Tabulated are calculated mean nearest-neighbour distance and surface energy (MEAM, LAMMPS) for 18 films with (110) faces.

<table>
<tr><th>crystal</th><th>crystal structure</th><th>film</th><th>mean nearest-neighbour distance (Å)</th><th>surface energy (J/m²)</th></tr>
<tr><td>AlN(110)</td><td>zinc blende</td><td>13.9 Å</td><td>1.880</td><td>1.8</td></tr>
<tr><td>AlCoNi(110)</td><td>half-Heusler</td><td>7.8 Å</td><td>2.384</td><td>1.0</td></tr>
<tr><td>MnCoNi2(110)</td><td>F-43m</td><td>5.9 Å</td><td>2.386</td><td>1.7</td></tr>
<tr><td>FeCo3(110)</td><td>P4/mmm</td><td>7.1 Å</td><td>2.403</td><td>2.2</td></tr>
<tr><td>Mn2CoNi(110)</td><td>P4/mmm</td><td>4.0 Å</td><td>2.420</td><td>1.3</td></tr>
<tr><td>Fe2CoNi(110)</td><td>P4/mmm</td><td>4.1 Å</td><td>2.429</td><td>2.0</td></tr>
<tr><td>AlPd(110)</td><td>P2_13</td><td>6.9 Å</td><td>2.452</td><td>1.5</td></tr>
<tr><td>AlFe3(110)</td><td>Fm-3m</td><td>8.0 Å</td><td>2.462</td><td>2.1</td></tr>
<tr><td>Ni4W(110)</td><td>I4/m</td><td>8.0 Å</td><td>2.475</td><td>1.9</td></tr>
<tr><td>VNi2(110)</td><td>Immm</td><td>10.3 Å</td><td>2.501</td><td>2.0</td></tr>
<tr><td>TiCo(110)</td><td>CsCl type</td><td>6.3 Å</td><td>2.511</td><td>2.9</td></tr>
<tr><td>FePt(110)</td><td>P4/mmm</td><td>3.8 Å</td><td>2.555</td><td>2.7</td></tr>
<tr><td>CuPt(110)</td><td>P4/mmm</td><td>7.8 Å</td><td>2.626</td><td>2.0</td></tr>
<tr><td>FePd3(110)</td><td>Pmmm</td><td>6.7 Å</td><td>2.692</td><td>1.7</td></tr>
<tr><td>Ir(110)</td><td>fcc</td><td>4.1 Å</td><td>2.715</td><td>3.1</td></tr>
<tr><td>Ti(110)</td><td>fcc</td><td>10.0 Å</td><td>2.831</td><td>2.3</td></tr>
<tr><td>Li(110)</td><td>fcc</td><td>6.1 Å</td><td>2.932</td><td>0.4</td></tr>
<tr><td>Ca(110)</td><td>fcc</td><td>11.7 Å</td><td>3.821</td><td>0.5</td></tr>
</table>

No clear trend links the mean nearest-neighbour distance to the surface energy for these crystals. For AlCoNi(110) and FeCo3(110), the mean nearest-neighbour distances are close (2.384 Å, 2.403 Å), the surface energies distinctly apart (1.0 J/m², 2.2 J/m²). Ca(110) has the largest mean nearest-neighbour distance (3.821 Å), AlN(110) the smallest (1.880 Å).